Crystals that contain silicon: bulk modulus, minimum optical phonon frequency, Young's modulus and maximum zone-centre phonon frequency without LO shift

The following table contains calculated values of the bulk modulus, minimum optical phonon frequency, Young's modulus and maximum zone-centre phonon frequency without LO shift for 7 crystals that contain silicon. The calculations were carried out in MACE with MACE-MPA-0.

| crystal | bulk modulus (GPa) | min. optical phonon at Γ (cm⁻¹) | Young's modulus (GPa) | max. phonon at Γ, no LO shift (cm⁻¹) |
|---|---|---|---|---|
| TiTa2Si6 (C222) | 222.2 | 123.1 | 365.40 | 409.20 |
| Nb3MoSi4 (Pm) | 193.3 | 83.2 | 212.21 | 369.12 |
| La2ZnSiO6 (R-3) | 166.3 | 53.5 | 185.44 | 687.20 |
| CoNiMoSi6 (I4mm) | 161.9 | 107.2 | 161.44 | 393.30 |
| HfTi3Si8 (Imm2) | 151.4 | 133.5 | 253.88 | 413.43 |
| HfTiSiGe (P2_1/m) | 148.3 | 102.7 | 221.26 | 389.29 |
| CdCuAgSiS4 (I-4) | 60.6 | 41.5 | 53.47 | 459.10 |

As a rule, the crystals with the higher Young's modulus are also those with the higher minimum optical phonon frequency. This does not hold for Nb3MoSi4 and CoNiMoSi6. The Young's modulus of Nb3MoSi4 is higher (212.21 GPa against 161.44 GPa), but its minimum optical phonon frequency is lower (83.2 cm⁻¹ against 107.2 cm⁻¹). The lowest Young's modulus is obtained for CdCuAgSiS4, with 53.47 GPa, and the highest for TiTa2Si6, with 365.40 GPa.